GPAW 26.7.0 calculations at the r2SCAN level supplied the formation energies of the 13 crystals of three elements collected here. Unlike the other columns, the mean atomic mass comes straight from the formula rather than from the calculations.

| crystal | mean atomic mass (u) | formation energy (eV/atom) |
|---|---|---|
| Ge7Sn3Pb2 (Cm) | 106.6 | 0.15 |
| SiGe3O8 (Pmm2) | 31.2 | −2.05 |
| CsSn2Cl5 (I4/mcm) | 68.4 | −1.47 |
| Si3Sn4Pb (Pmm2) | 95.8 | 0.19 |
| LiGaTe2 (P3m1) | 83.0 | −0.51 |
| Li2GeTe3 (Imm2) | 78.2 | −0.59 |
| Ge4Te3Se (P4/mmm) | 94.0 | −0.02 |
| Cd4CI4 (I4/mmm) | 107.7 | 0.07 |
| Pd6Si2Ge (P-62m) | 85.3 | −0.60 |
| AlGa3Au2 (Pn-3m) | 105.0 | −0.30 |
| Ca4CBr4 (I4/mmm) | 54.7 | −1.55 |
| LaGa3Te4 (I422) | 107.3 | −0.64 |
| Si3Sn4Pb9 (P3m1) | 151.5 | 0.26 |

No other crystal in the table reaches the formation energy of Si3Sn4Pb9, 0.26 eV/atom, and none falls below that of SiGe3O8, −2.05 eV/atom. A higher mean atomic mass generally goes with a higher formation energy here, although individual crystals may not follow it. One pair that goes against it is LaGa3Te4 and Ge4Te3Se. Although LaGa3Te4 has the higher mean atomic mass, 107.3 u compared with 94.0 u, its formation energy of −0.64 eV/atom is lower than the −0.02 eV/atom of Ge4Te3Se. Cd4CI4 and Si3Sn4Pb break the pattern as well. At 107.7 u, Cd4CI4 has the higher mean atomic mass of the two, compared with 95.8 u for Si3Sn4Pb, and its formation energy is nevertheless lower, at 0.07 eV/atom against 0.19 eV/atom. A mean formation energy of 0.20 eV/atom for the 3 crystals that contain lead stands against −0.77 eV/atom for all the others.